**Computed mean nearest-neighbour distance and formation energy of selected crystals that contain tungsten**

Values of mean nearest-neighbour distance and formation energy were computed with LDA in SIESTA 5.4.2 for 17 crystals that contain tungsten. They are listed below.

```
crystal     structure  mean nearest-neighbour distance (Å)  formation energy (eV/atom)
WMoO6            P4cc                                1.821                      -2.387
WSiO4            Pnna                                1.821                      -2.330
W3MoO12           R-3                                1.890                      -2.446
Sr2WMoO8          I-4                                1.908                      -2.983
Ta3WO8           P2/m                                1.983                      -2.856
TaWO3              Cm                                2.036                      -2.416
WMoN2           P-3m1                                2.141                      -0.947
WMoN2            Pmm2                                2.152                      -0.864
WS3              Cmcm                                2.195                      -0.199
WMoSe6         P4/mmm                                2.439                       0.240
NbW3Se4S4          Pm                                2.443                      -0.886
NbWTeS3          P3m1                                2.482                      -0.905
Al4Ni2W3         C222                                2.508                       0.079
ZrWTeS3          P3m1                                2.532                      -1.091
TaW3Te3Se5         Pm                                2.590                      -0.367
WMo2             Fmmm                                2.702                      -0.003
Al5AuW2        P4/mmm                                2.711                      -0.094
```

WMoSe6 has the highest formation energy (0.240 eV/atom) and Sr2WMoO8 the lowest (-2.983 eV/atom). For most crystals in the table, a higher formation energy corresponds to a larger mean nearest-neighbour distance.

The trend is broken by WS3 and ZrWTeS3. With -0.199 eV/atom, WS3 has a higher formation energy than ZrWTeS3 with -1.091 eV/atom, but the mean nearest-neighbour distance of WS3 (2.195 Å) is smaller than that of ZrWTeS3 (2.532 Å). The 6 crystals that contain oxygen have a mean formation energy of -2.570 eV/atom. For the others, the mean is -0.458 eV/atom.